The table lists the longitudinal speed of sound, maximum zone-centre phonon frequency without LO shift and Young's modulus of 10 crystals that contain germanium, calculated with SevenNet-0 in SevenNet 0.13.0.

| crystal | longitudinal speed of sound (km/s) | max. phonon at Γ, no LO shift (cm⁻¹) | Young's modulus (GPa) |
|---|---|---|---|
| Si4GeSn2 (R3m) | 4.5 | 445.1 | 46.16 |
| Ge11C (Cm) | 3.8 | 528.1 | 46.57 |
| CaMgGe (half-Heusler) | 4.9 | 208.5 | 55.59 |
| Si5Ge3 (P-43m) | 6.0 | 367.6 | 93.51 |
| FeNiSiGe (P2_1) | 5.2 | 374.9 | 113.61 |
| SiGeSnO6 (Cc) | 5.7 | 1042.1 | 119.09 |
| Ti3Co3Si2Ge (P-62m) | 6.3 | 360.5 | 146.84 |
| SiGeSn2O8 (C2/m) | 7.7 | 788.5 | 277.47 |
| HfTiSiGeO8 (Imm2) | 7.8 | 819.8 | 290.52 |
| BeGeN2 (I-42d) | 8.5 | 722.2 | 290.76 |

- The table shows a tendency for the longitudinal speed of sound to increase along with the Young's modulus.
- Ge11C departs from this tendency: its Young's modulus is higher than that of Si4GeSn2 (46.57 GPa against 46.16 GPa), yet its longitudinal speed of sound is lower (3.8 km/s against 4.5 km/s).
- The longitudinal speed of sound ranges from 3.8 km/s for Ge11C to 8.5 km/s for BeGeN2.
- For the 3 crystals that contain oxygen, the mean longitudinal speed of sound comes to 7.1 km/s. The remaining crystals average 5.6 km/s.